Data memo: band gap and effective hole mass of crystals of space group P3m1

Calculations with rev-vdW-DF2 in CP2K gave the band gap and effective hole mass shown below for 8 crystals of space group P3m1. Structural relaxation was done separately, with r2SCAN, prior to these calculations. The column for mean atomic mass follows directly from each formula and involves no calculation of the crystal.

```
crystal	band gap (eV)	mean atomic mass (u)	hole mass (mₑ)
Zn3Te2Se	0.4	88.4	0.20
SnC	1.7	65.4	0.28
MgZnSeS	1.8	50.2	0.39
GeC	2.3	42.3	0.48
AlGa4BN6	2.4	33.4	0.60
SiC	2.1	20.0	0.65
Al5BN6	4.2	19.1	0.83
Mg4SiGeO8	4.0	23.3	2.78
```

Mg4SiGeO8 has the largest effective hole mass in the table, 2.78 mₑ, and Zn3Te2Se the smallest, 0.20 mₑ. Sorting by effective hole mass shows a tendency: a larger effective hole mass is usually paired with a lower mean atomic mass.

One exception is Mg4SiGeO8 against SiC: Mg4SiGeO8 has the larger effective hole mass (2.78 mₑ against 0.65 mₑ), yet its mean atomic mass is higher (23.3 u against 20.0 u). The series SiC 0.65 mₑ, GeC 0.48 mₑ, SnC 0.28 mₑ replaces one element by the next one down its group. The effective hole mass decreases at every step.